### Point defects in crystals that contain arsenic and their distance to the site's neighbours and change in volume per atom

The table holds 8 point defects in crystals that contain arsenic. It lists their distance to the site's neighbours and change in volume per atom. SevenNet was used to compute these with SevenNet-l3i5.

```json
[
  {"crystal": "B6As", "crystal structure": "R-3m", "defect": "8.33% C", "mean distance to neighbours (Å)": 1.755, "change in volume (%)": -1.6},
  {"crystal": "Al2AsP", "crystal structure": "P-4m2", "defect": "O-doped, cell of 32 atoms", "mean distance to neighbours (Å)": 1.987, "change in volume (%)": -3.4},
  {"crystal": "AlBAs2", "crystal structure": "P-4m2", "defect": "16.7% Si", "mean distance to neighbours (Å)": 2.381, "change in volume (%)": -0.8},
  {"crystal": "Al3AsP2", "crystal structure": "I-4m2", "defect": "Ge-doped, cell of 30 atoms", "mean distance to neighbours (Å)": 2.385, "change in volume (%)": 0.1},
  {"crystal": "Al2InSbAs2", "crystal structure": "Imm2", "defect": "Ga-doped, cell of 30 atoms", "mean distance to neighbours (Å)": 2.547, "change in volume (%)": 0.1},
  {"crystal": "In5Sb2As3", "crystal structure": "Cm", "defect": "20% Hg", "mean distance to neighbours (Å)": 2.691, "change in volume (%)": -0.6},
  {"crystal": "Ga3Sb2As", "crystal structure": "Imm2", "defect": "In-doped, cell of 30 atoms", "mean distance to neighbours (Å)": 2.760, "change in volume (%)": 1.6},
  {"crystal": "In4Sb3As", "crystal structure": "Amm2", "defect": "6.25% Cd", "mean distance to neighbours (Å)": 2.795, "change in volume (%)": -0.4}
]
```

The largest change in volume per atom belongs to In-doped Ga3Sb2As, with 1.6 %. The smallest belongs to O-doped Al2AsP, with -3.4 %. Crystals with a larger change in volume per atom mostly have a larger distance to the site's neighbours as well. This is a tendency, not a strict rule. Ge-doped Al3AsP2 and In5Sb2As3 with 20% Hg go against this tendency. Ge-doped Al3AsP2 has the larger change in volume per atom, 0.1 % against -0.6 %. Yet its distance to the site's neighbours is smaller, 2.385 Å against 2.691 Å. 4 crystals contain antimony. Their mean change in volume per atom is 0.2 %. The mean for the others is -1.4 %.